**Crystals that contain palladium, bulk modulus and elastic constant C33**

For 10 crystals that contain palladium I calculated the bulk modulus and elastic constant C33 with MACE-MPA-0, running the calculations in MACE. The table lists the results.

| crystal | bulk modulus (GPa) | C33 (GPa) |
|---|---|---|
| Ni6Pd (R-3) | 202 | 360.67 |
| Co3PdPt2 (P3m1) | 212 | 341.76 |
| Co4AgPd3 (R-3m) | 163 | 297.25 |
| FeCoPd2 (I-4m2) | 175 | 241.50 |
| TiPdRuSi6 (P3m1) | 106 | 232.68 |
| Fe9CoPd2 (P4/mmm) | 181 | 216.72 |
| Fe2Pd3Pt2 (I4/mmm) | 174 | 199.32 |
| CoPd8 (I4/mmm) | 153 | 189.97 |
| AuPd (P4/mmm) | 140 | 165.32 |
| AuPdSnBi (P3m1) | 76 | 118.30 |

Most crystals with a higher elastic constant C33 also come out with a higher bulk modulus. Against this tendency, the bulk modulus of Co4AgPd3 (163 GPa) is lower than that of Fe9CoPd2 (181 GPa), although Co4AgPd3 has a higher elastic constant C33 (297.25 GPa against 216.72 GPa). TiPdRuSi6 and Fe2Pd3Pt2 also go against the tendency. TiPdRuSi6 has the higher elastic constant C33 (232.68 GPa against 199.32 GPa), yet its bulk modulus of 106 GPa is lower than that of Fe2Pd3Pt2, which is 174 GPa. The bulk modulus is highest for Co3PdPt2, at 212 GPa, and lowest for AuPdSnBi, at 76 GPa. The mean bulk modulus comes to 177 GPa over the 5 crystals that contain cobalt, and to 140 GPa over all others.